Calculations with BLYP, run in SIESTA, provide the ionisation energy, band gap and electron affinity of the 8 films that contain nitrogen listed below. The atomic positions and cell shapes had been optimized beforehand with PBE.

```json
[
  {"crystal": "ZnGeN2(11-20)", "crystal structure": "R3m", "film": "8.1 Å", "ionisation energy (eV)": 5.211, "band gap (eV)": 0.4, "electron affinity (eV)": 4.780},
  {"crystal": "AlGaIn2N4(010)", "crystal structure": "Cm", "film": "5.0 Å", "ionisation energy (eV)": 4.944, "band gap (eV)": 0.7, "electron affinity (eV)": 4.255},
  {"crystal": "B4AsPN2(11-20)", "crystal structure": "R3m", "film": "5.9 Å", "ionisation energy (eV)": 4.696, "band gap (eV)": 1.0, "electron affinity (eV)": 3.732},
  {"crystal": "In2PN(110)", "crystal structure": "–", "film": "8 Å, N at the surface", "ionisation energy (eV)": 4.503, "band gap (eV)": 0.2, "electron affinity (eV)": 4.289},
  {"crystal": "ScAl2N3(10-10)", "crystal structure": "P-3m1", "film": "9.1 Å", "ionisation energy (eV)": 3.703, "band gap (eV)": 1.3, "electron affinity (eV)": 2.376},
  {"crystal": "CaZrPN(11-20)", "crystal structure": "R3m", "film": "5.3 Å", "ionisation energy (eV)": 3.313, "band gap (eV)": 1.2, "electron affinity (eV)": 2.152},
  {"crystal": "YScInN3(11-20)", "crystal structure": "P3m1", "film": "10.1 Å", "ionisation energy (eV)": 3.210, "band gap (eV)": 1.0, "electron affinity (eV)": 2.208},
  {"crystal": "YSc4N5(010)", "crystal structure": "Immm", "film": "9.2 Å", "ionisation energy (eV)": 2.862, "band gap (eV)": 0.2, "electron affinity (eV)": 2.655}
]
```

- As a rule, those crystals whose electron affinity is larger have a band gap that is smaller.
- Not every crystal fits. AlGaIn2N4(010) has a larger electron affinity than YSc4N5(010) (4.255 eV against 2.655 eV), but a larger band gap (0.7 eV against 0.2 eV).
- A similar electron affinity does not imply a similar band gap: AlGaIn2N4(010) and In2PN(110) have electron affinities of 4.255 eV and 4.289 eV but band gaps of 0.7 eV and 0.2 eV.